Computed volume per atom and minimum direct gap for a set of crystals that contain boron

This section reports the volume per atom and minimum direct gap of 13 crystals that contain boron. The values were calculated with VASP, using HSE06. The mean atomic mass listed for each crystal is fixed by its formula rather than computed.

| crystal | structure | volume per atom (Å³) | mean atomic mass (u) | minimum direct gap (eV) |
|---|---|---|---|---|
| AlB2N3 | P-4m2 | 7.2 | 15.10 | 4.71 |
| ScB3N4 | P-43m | 7.7 | 16.68 | 4.85 |
| ScBN2 | R3m | 10.0 | 20.95 | 3.97 |
| Ga2B3N5 | Cm | 7.8 | 24.19 | 5.11 |
| Al2BP3 | Imm2 | 17.2 | 26.28 | 1.90 |
| Al3BP4 | Amm2 | 18.1 | 26.96 | 1.80 |
| Ga2BP3 | Imm2 | 17.0 | 40.53 | 1.92 |
| B2SbP | P-4m2 | 14.5 | 43.59 | 1.27 |
| GaBAsP | R3m | 16.9 | 46.61 | 2.03 |
| B2SbAs | Cm | 15.7 | 54.58 | 1.30 |
| In2BP3 | Imm2 | 20.1 | 55.56 | 1.33 |
| InB4Sb4P | I-4 | 18.8 | 67.61 | 1.73 |
| AlAu2BSe4 | I-4 | 21.4 | 93.45 | 1.33 |

The volumes per atom range from 7.2 Å³ for AlB2N3 to 21.4 Å³ for AlAu2BSe4. A broad positive relation between volume per atom and mean atomic mass is observed: a larger volume per atom mostly goes with a higher mean atomic mass. A counterexample is Al3BP4, whose volume per atom (18.1 Å³) is larger than that of B2SbAs (15.7 Å³) but whose mean atomic mass (26.96 u) is lower than the value for B2SbAs (54.58 u). The 4 crystals that contain nitrogen have a mean volume per atom of 8.2 Å³, against 17.7 Å³ for the rest.

Some of these crystals exist only on paper, and calculations of this kind do not indicate whether the others can be made.